Using SIESTA 5.4.2 with PBEsol, the density of states near the Fermi level, mean nearest-neighbour distance and density were calculated for 9 crystals of space group C2/m, and the results are collected below. The mean atomic mass column follows from the formulas and is not an outcome of the calculations.

\begin{tabular}{lrrrr}
\hline
crystal & mean atomic mass (u) & DOS within 0.2 eV of the Fermi level (states/eV per atom) & mean nearest-neighbour distance (Å) & density (g/cm³) \\
\hline
Al5In2 & 52.1 & 0.4 & 2.81 & 4.455 \\
Ag2GePbS4 & 78.0 & 0.3 & 2.65 & 6.618 \\
MgAg2SnSe4 & 84.3 & 0.4 & 2.73 & 6.538 \\
NiRuMo & 85.2 & 1.1 & 2.55 & 10.789 \\
Cd2Ge3 & 88.5 & 0.4 & 2.75 & 7.141 \\
Au4PBrO4 & 96.3 & 0.5 & 2.18 & 9.924 \\
Cu3Pt & 96.4 & 0.4 & 2.55 & 12.960 \\
Cu3AuSn4 & 107.8 & 0.3 & 2.60 & 9.133 \\
V2W3 & 130.7 & 0.6 & 2.61 & 14.732 \\
\hline
\end{tabular}

Of all entries, the density is highest for V2W3, at 14.732 g/cm³, and lowest for Al5In2, at 4.455 g/cm³. Mean atomic mass and density broadly go together in this set, with a higher mean atomic mass usually matched by a higher density. The tendency does not hold for Cu3AuSn4 and NiRuMo. Although Cu3AuSn4 has a higher mean atomic mass (107.8 u, against 85.2 u for NiRuMo), its density of 9.133 g/cm³ is lower than the 10.789 g/cm³ of NiRuMo. Although the atoms of Cu3AuSn4 are heavier, it is the less dense of the two. This follows entirely from the volume per atom, which is 19.600 Å³ for Cu3AuSn4 against 13.119 Å³ for NiRuMo. MgAg2SnSe4 and NiRuMo have nearly the same mean atomic mass (84.3 u and 85.2 u) but clearly different values of density (6.538 g/cm³ and 10.789 g/cm³).